Listed below are 8 crystals of space group P-6m2 that contain nitrogen together with their formation energies, as calculated in ABINIT 10.8.3 at the PBE level. We include the mean atomic mass for comparison, but it is derived from the formula rather than from the calculations.

```
crystal  mean atomic mass (u)  formation energy (eV/atom)
TaNbN2                  75.47                       -1.11
ZrHfN2                  74.43                       -1.69
HfMo2N3                 68.74                       -0.67
AlGaSbN                 58.12                        0.70
ZrMo2N3                 54.19                       -0.63
AlGaAsN                 46.41                        0.19
CdSiN2                  42.13                        0.72
AlGaPN                  35.42                       -0.04
```

The formation energy ranges from -1.69 eV/atom for ZrHfN2 up to 0.72 eV/atom for CdSiN2. As a general trend, a crystal with a higher mean atomic mass tends to have a lower formation energy. Compare AlGaSbN with AlGaPN. The mean atomic mass is 58.12 u for AlGaSbN and 35.42 u for AlGaPN, so AlGaSbN has the higher mean atomic mass, but its formation energy is higher: 0.70 eV/atom against -0.04 eV/atom. The mean formation energy is 0.28 eV/atom among the 3 crystals that contain gallium and -0.68 eV/atom among those that do not.